We ran PET-OMat-S calculations in UPET for 9 crystals of space group I4/mmm. The table gives the resulting minimum optical phonon frequency and elastic constant C44 for each of them.

| crystal | min. optical phonon at Γ (cm⁻¹) | C44 (GPa) |
|---|---|---|
| Pd3Ru2Si10 | 29.80 | 11 |
| K5Cd2As3 | 38.01 | 13 |
| CoPt2Si6 | 65.52 | 15 |
| HfTaGe | 83.46 | 69 |
| AlGa2Fe9 | 86.78 | 125 |
| TiGa5Fe2 | 97.99 | 55 |
| Mg8SiGe2Sn | 99.16 | 34 |
| TiNbAl2 | 135.24 | 117 |
| Fe2NiPt | 155.91 | 187 |

Among these crystals, Fe2NiPt has the highest minimum optical phonon frequency, at 155.91 cm⁻¹, while Pd3Ru2Si10 has the lowest minimum optical phonon frequency, at 29.80 cm⁻¹. Crystals with a higher elastic constant C44 mostly have a higher minimum optical phonon frequency as well, though the trend is not strict. An exception to this trend shows up with HfTaGe and Mg8SiGe2Sn. Although HfTaGe has the higher elastic constant C44 of the two (69 GPa against 34 GPa), its minimum optical phonon frequency is lower, at 83.46 cm⁻¹ against 99.16 cm⁻¹. Averaged over the 3 crystals that contain iron, the minimum optical phonon frequency is 113.56 cm⁻¹. For the others it is 75.20 cm⁻¹.